# A comparison of defect formation energy, outward shift of the neighbours, density of states near the Fermi level and maximum shift of a host atom across point defects in crystals that contain nitrogen

For 14 point defects in crystals that contain nitrogen, the defect formation energy, outward shift of the neighbours, density of states near the Fermi level and maximum shift of a host atom were calculated with PBEsol using the unnamed code, and the results are gathered in the following table.

| crystal | crystal structure | defect | defect formation energy (eV) | mean outward shift of neighbours (Å) | DOS within 0.4 eV of the Fermi level (states/eV per atom) | max. shift of a host atom (Å) |
|---|---|---|---|---|---|---|
| Y8C3N | R-3m | N-on-C antisite, cell of 24 atoms | -2.598 | 0.0 | 0.82 | 0.018 |
| Ru2WN3 | P3m1 | W vacancy (site 2 of 2), cell of 47 atoms | 2.181 | -0.1 | 0.58 | 0.128 |
| Hf6Al2CN | C2/m | Al-on-Hf antisite (next to 1 C and 1 N), cell of 30 atoms | 1.584 | 0.0 | 0.53 | 0.126 |
| WMoN2 | Pmc2_1 | N vacancy (next to 4 Mo and 2 W), cell of 31 atoms | 1.959 | 0.0 | 0.43 | 0.062 |
| MoN | P6_3/mmc | N vacancy, −0.8% biaxial strain in the (0001) plane, cell of 31 atoms | 0.486 | 0.0 | 0.41 | 0.049 |
| TaMoN2 | P-6 | Ta vacancy (3-fold site), cell of 35 atoms | 2.362 | 0.0 | 0.41 | 0.056 |
| ZrTiN2 | P4/mmm | Ti vacancy, cell of 31 atoms | 3.101 | 0.1 | 0.40 | 0.122 |
| TiTaCN | R3m | N-on-C antisite, cell of 28 atoms | -1.274 | 0.0 | 0.34 | 0.022 |
| Zr5HfN6 | P2/m | N vacancy (site 2 of 4), cell of 23 atoms | 3.394 | 0.0 | 0.32 | 0.050 |
| TiW2CN2 | P-6m2 | C-on-N antisite, cell of 24 atoms | 1.715 | 0.0 | 0.29 | 0.011 |
| HfTi2CN2 | I4/mmm | Ti vacancy, cell of 29 atoms | 4.158 | 0.1 | 0.28 | 0.156 |
| Y2Sc3N5 | R-3m | Y vacancy, cell of 39 atoms | 8.807 | 0.1 | 0.28 | 0.145 |
| Zr2HfTi2N5 | C2/m | Ti vacancy, cell of 29 atoms | 2.996 | 0.1 | 0.27 | 0.151 |
| Zr2CN | P4/mmm | C vacancy, cell of 31 atoms | 1.204 | 0.1 | 0.26 | 0.089 |

The highest density of states near the Fermi level in the table is found for the N-on-C antisite in Y8C3N, namely 0.82 states/eV per atom, and the lowest for the C vacancy in Zr2CN, namely 0.26 states/eV per atom. In most cases, a crystal whose density of states near the Fermi level is higher than that of another has the smaller outward shift of the neighbours of the two, though some pairs depart from this pattern. The Ti vacancy in ZrTiN2 runs against this tendency: its density of states near the Fermi level of 0.40 states/eV per atom is higher than that of the C-on-N antisite in TiW2CN2 (0.29 states/eV per atom), yet its outward shift of the neighbours, 0.1 Å, is larger than the 0.0 Å found for the C-on-N antisite in TiW2CN2.